Table of Young's modulus, maximum zone-centre phonon frequency without LO shift, Poisson's ratio and volume per atom for crystals that contain lithium

This table gives the Young's modulus, maximum zone-centre phonon frequency without LO shift, Poisson's ratio and volume per atom of 10 crystals that contain lithium. All values were calculated with SevenNet-0 using SevenNet.

```
crystal       structure  Young's modulus (GPa)  max. phonon at Γ, no LO shift (cm⁻¹)  Poisson's ratio  volume per atom (Å³)
LiRuN            P6_3mc                   34.2                                   400            0.376                 12.75
Li7AgO4              Cm                   92.5                                   607            0.262                  9.68
KLiTa2O6           Cmmm                  235.0                                   894            0.212                 12.70
LiYTi2O6         Pmn2_1                  148.9                                   751            0.304                 11.13
CaLi2MgP2O8         P-3                  101.3                                  1072            0.304                 10.74
Li16Sb2N8O          R-3                  128.4                                   684            0.208                 10.00
Li3In        Cu3Au type                   22.2                                   320            0.345                 18.61
LiZnPO4            Pnma                   91.7                                  1075            0.337                 10.53
Li2CdSnS4         I-42m                   39.5                                   319            0.305                 23.28
LiGa2            P6/mmm                   26.5                                   143            0.392                 16.90
```

Looking at the Young's moduli and Poisson's ratios together, a higher Young's modulus is mostly accompanied by a lower Poisson's ratio. The tendency does not hold for LiYTi2O6 and Li7AgO4. The Young's modulus of LiYTi2O6 is higher (148.9 GPa, against 92.5 GPa for Li7AgO4). Its Poisson's ratio is higher (0.304, against 0.262). A similar Young's modulus does not imply a similar Poisson's ratio, as Li7AgO4 and LiZnPO4 show: their Young's moduli are 92.5 GPa and 91.7 GPa, their Poisson's ratios 0.262 and 0.337. In this set, the Young's modulus is highest for KLiTa2O6 and lowest for Li3In. I find a mean Young's modulus of 133.0 GPa for the 6 crystals that contain oxygen, and 30.6 GPa for the rest.